Using MACE with MACE-MPA-0, we computed the maximum zone-centre phonon frequency without LO shift and transverse speed of sound of 8 crystals that contain oxygen. The table summarizes the results.

| crystal | max. phonon at Γ, no LO shift (cm⁻¹) | transverse speed of sound (km/s) |
|---|---|---|
| La2ScTiO6 (Fm-3m) | 745 | 2.910 |
| Ir3SiO8 (Immm) | 749 | 2.643 |
| Hf2GeSnO8 (Immm) | 751 | 3.455 |
| TiAl2PbO6 (P4/mmm) | 873 | 3.614 |
| Zn2AlInO5 (P6_3/mmc) | 635 | 3.054 |
| AlHgNO (Pmma) | 876 | 2.147 |
| Ti2Sn3O10 (P4_2/mnm) | 731 | 3.936 |
| GaFe3O6 (R3) | 543 | 3.451 |

Comparing transverse speed of sound with maximum zone-centre phonon frequency without LO shift across the table reveals no clear pattern. Compare Hf2GeSnO8 and GaFe3O6. Their transverse speeds of sound are close, 3.455 km/s and 3.451 km/s, yet their maximum zone-centre phonon frequencies without LO shift are 751 cm⁻¹ and 543 cm⁻¹. Taken as a group, the 3 crystals that contain titanium have a mean transverse speed of sound of 3.487 km/s, while the others have one of 2.950 km/s. Of all entries, Ti2Sn3O10 has the highest transverse speed of sound, at 3.936 km/s, and AlHgNO the lowest, at 2.147 km/s.